### Effective electron mass and band gap calculated for crystals that contain oxygen

For each of 6 crystals that contain oxygen, the following table gives the effective electron mass and band gap as calculated with GLLB-SC in GPAW. Structural relaxation had been carried out separately with PBEsol, prior to the calculations reported here.

| crystal | structure | electron mass (mₑ) | band gap (eV) |
|---|---|---|---|
| GeO2 | Ima2 | 0.6 | 6.7 |
| AlGaO3 | R-3 | 0.4 | 6.7 |
| AlBO3 | R-3c | 1.2 | 10.1 |
| MgZn2O3 | I-4m2 | 0.3 | 3.5 |
| GeO2 | I-42d | 0.6 | 6.8 |
| Si3GeO8 | Cmmm | 0.5 | 6.4 |

Of all entries, MgZn2O3 has the smallest effective electron mass at 0.3 mₑ, whereas AlBO3 reaches 1.2 mₑ, the largest effective electron mass listed. Crystals with a larger effective electron mass tend to have a larger band gap as well. An exception is Si3GeO8: its effective electron mass (0.5 mₑ) is larger than that of AlGaO3 (0.4 mₑ), yet its band gap, 6.4 eV, is smaller than that of AlGaO3 (6.7 eV).